### Table of longitudinal speed of sound, bulk modulus and maximum zone-centre phonon frequency without LO shift for crystals of two elements

This table holds calculated longitudinal speed of sound, bulk modulus and maximum zone-centre phonon frequency without LO shift for 8 crystals of two elements. I ran the calculations in VASP at the PBEsol level.

| crystal | structure | longitudinal speed of sound (km/s) | bulk modulus (GPa) | max. phonon at Γ, no LO shift (cm⁻¹) |
|---|---|---|---|---|
| Ca2Sb | I4/mmm | 4.5 | 37.6 | 224 |
| GeSe | R3m | 4.1 | 49.5 | 127 |
| CaSi2 | P4_132 | 6.1 | 67.1 | 460 |
| ScCd | CsCl type | 4.5 | 76.5 | 178 |
| SiGe | P6_3mc | 6.3 | 81.4 | 482 |
| Sn3N4 | P6_3/m | 5.2 | 113.9 | 758 |
| Hf3N4 | Fd-3m | 5.8 | 234.3 | 813 |
| MnPt3 | Cu3Au type | 4.6 | 251.1 | 210 |

- The maximum zone-centre phonon frequency without LO shift ranges from 127 cm⁻¹ for GeSe to 813 cm⁻¹ for Hf3N4.
- In most pairs of crystals, the one with the higher longitudinal speed of sound also has the higher maximum zone-centre phonon frequency without LO shift.
- I note CaSi2 and Sn3N4 as one departure from the rule. The longitudinal speed of sound of CaSi2 (6.1 km/s) is higher than that of Sn3N4 (5.2 km/s), and still its maximum zone-centre phonon frequency without LO shift, 460 cm⁻¹, is lower than 758 cm⁻¹.
- SiGe and Hf3N4 also go against the tendency: SiGe has the higher longitudinal speed of sound (6.3 km/s against 5.8 km/s), yet its maximum zone-centre phonon frequency without LO shift is lower than that of Hf3N4 (482 cm⁻¹ against 813 cm⁻¹).